# Distance to the site's neighbours, change in volume per atom, maximum gap near the Fermi level and substitution energy across antimony-doped crystals

The numbers below are calculated, not measured: distance to the site's neighbours, change in volume per atom, maximum gap near the Fermi level and substitution energy for 13 antimony-doped crystals, obtained with PBE+D3(BJ) in the unnamed code.

```
crystal       crystal structure                                                                defect  mean distance to neighbours (Å)  change in volume (%)  max. gap near the Fermi level (eV)  substitution energy (eV)
MgZnH4O4                   C2/m                                            Sb-doped, cell of 40 atoms                           2.3674                   7.4                               1.804                      6.87
SnS2                  CdI2 type  Sb-doped, −1.6% biaxial strain in the (0001) plane, cell of 54 atoms                           2.6079                  -0.1                               0.910                      1.11
GaIn3Se3S                  P3m1    Sb-doped, −3% biaxial strain in the (0001) plane, cell of 32 atoms                           2.7889                   0.3                               0.714                      2.46
WMoSe3S                      Cm                                            Sb-doped, cell of 24 atoms                           2.7290                   1.2                               0.627                      2.59
W2Mo2SeS7                    Cm                                            Sb-doped, cell of 24 atoms                           2.5401                   4.2                               0.357                      5.30
WSeS                       P3m1                                            Sb-doped, cell of 36 atoms                           2.7847                   0.7                               0.357                      2.21
Mo4Te3Se2S3                  Cm                                            Sb-doped, cell of 24 atoms                           2.7760                  -1.0                               0.327                      0.95
MoSeS                     P-6m2                                            Sb-doped, cell of 24 atoms                           2.5564                   4.0                               0.267                      4.68
GaInTeSe                    R3m                                            Sb-doped, cell of 28 atoms                           2.6299                  -0.8                               0.241                      1.05
WMoSe2S2                  P-6m2                                            Sb-doped, cell of 24 atoms                           2.5645                   4.1                               0.226                      4.70
Mo2TeSe3                   P3m1  Sb-doped, −1.5% biaxial strain in the (0001) plane, cell of 24 atoms                           2.7374                   0.5                               0.222                      1.79
Ga2TeSe                    P3m1                                            Sb-doped, cell of 48 atoms                           2.6252                   0.1                               0.203                      1.37
Ga3In3Te4Se2                 Cm                                            Sb-doped, cell of 36 atoms                           2.7489                  -1.3                               0.201                      1.23
```

Of all the entries, Sb-doped Ga3In3Te4Se2 has the smallest change in volume per atom (-1.3 %), while Sb-doped MgZnH4O4 has the largest (7.4 %). On the whole, substitution energy and change in volume per atom rise together here. Where the substitution energy is higher, the change in volume per atom is usually larger as well. Sb-doped Ga3In3Te4Se2 and Sb-doped GaInTeSe go against the trend. The substitution energy is higher for Sb-doped Ga3In3Te4Se2 (1.23 eV versus 1.05 eV), but the change in volume per atom of Sb-doped Ga3In3Te4Se2 (-1.3 %) is smaller than that of Sb-doped GaInTeSe (-0.8 %). The mean change in volume per atom is -0.5 % for the 5 crystals that contain tellurium and 2.7 % for all the others.

For clarity: the defects carry no charge, and the energies assume atoms are exchanged with the pure elements.